For 8 crystals of four elements, the table gives the minimum direct gaps. The calculations used optB86b-vdW as implemented in VASP. The crystal structures had been relaxed beforehand with HSE06. Unlike the other columns, the mean atomic mass comes from the formula, not from the calculations.

<table>
<tr><th>crystal</th><th>mean atomic mass (u)</th><th>minimum direct gap (eV)</th></tr>
<tr><td>ZnInAsTe (R3m)</td><td>95.7</td><td>0.1</td></tr>
<tr><td>CaInAgSe3 (Cm)</td><td>83.3</td><td>0.4</td></tr>
<tr><td>MgInAgSe3 (Cm)</td><td>80.7</td><td>0.2</td></tr>
<tr><td>Sr2ZnAsP (Cmc2_1)</td><td>69.3</td><td>0.5</td></tr>
<tr><td>Cd2Ge2AsP3 (C2)</td><td>67.2</td><td>0.5</td></tr>
<tr><td>Mg2CdSeS2 (Cmc2_1)</td><td>50.7</td><td>2.3</td></tr>
<tr><td>Y3Sc2GaN6 (C2/m)</td><td>42.5</td><td>0.5</td></tr>
<tr><td>AlCu2BS4 (I-4)</td><td>36.6</td><td>1.9</td></tr>
</table>

The minimum direct gap ranges from 0.1 eV for ZnInAsTe to 2.3 eV for Mg2CdSeS2. There is a tendency for the mean atomic mass to decrease as the minimum direct gap increases.

For CaInAgSe3 and MgInAgSe3 the order is not as expected. CaInAgSe3 has a larger minimum direct gap (0.4 eV against 0.2 eV) and a higher mean atomic mass (83.3 u against 80.7 u). For the 3 crystals that contain indium, the mean minimum direct gap is 0.2 eV, against 1.1 eV for the rest.